## A table of surface energy and band gap for films with (001) faces that contain oxygen

Using SIESTA at the PBE level, the surface energy and band gap were worked out for 6 films with (001) faces that contain oxygen, as the table shows.

| crystal | crystal structure | film | surface energy (J/m²) | band gap (eV) |
|---|---|---|---|---|
| ZrO2(001) | I4_1/amd | 13.5 Å | 1.2 | 2.946 |
| LaNbO4(001) | I4_1/a | 11.7 Å | 0.7 | 3.813 |
| LiNiO2(001) | I4_1/amd | 8.3 Å | 1.3 | 0.000 |
| VMnO4(001) | P2_1/c | 7.3 Å | 1.0 | 0.235 |
| MgTi2O5(001) | Cmcm | 10.1 Å | 1.2 | 2.149 |
| ScInO3(001) | C2/m | 13.1 Å | 0.8 | 2.410 |

No crystal in the table exceeded the surface energy of LiNiO2(001), which came to 1.3 J/m², and none fell below the 0.7 J/m² of LaNbO4(001). Broadly, the crystals with the larger band gaps were those with the lower surface energies. Not every pair followed this tendency. ZrO2(001) had the larger band gap (2.946 eV against 0.235 eV for VMnO4(001)), yet its surface energy was higher: 1.2 J/m² against 1.0 J/m².